**The transverse speed of sound and mean nearest-neighbour distance of crystals of space group Cm from calculations**

The table lists the transverse speed of sound and mean nearest-neighbour distance of 8 crystals of space group Cm. We calculate all values with PET-OMat-S in UPET.

| crystal | transverse speed of sound (km/s) | mean nearest-neighbour distance (Å) |
|---|---|---|
| K4Na2Al2As3P | 2.39 | 2.8507 |
| ZnIn2TeSe3 | 1.77 | 2.5721 |
| Co4NiCu5 | 2.60 | 2.4577 |
| NiIr2RuSi8 | 2.34 | 2.4072 |
| Al2GaAsP2 | 3.65 | 2.4008 |
| CdCu3O4 | 1.66 | 1.9859 |
| TaNbO5 | 2.27 | 1.8969 |
| WMoN3F3 | 2.99 | 1.8716 |

In this table, the transverse speed of sound and the mean nearest-neighbour distance show no clear relation. Al2GaAsP2 has the highest transverse speed of sound in the table (3.65 km/s), and CdCu3O4 has the lowest transverse speed of sound (1.66 km/s).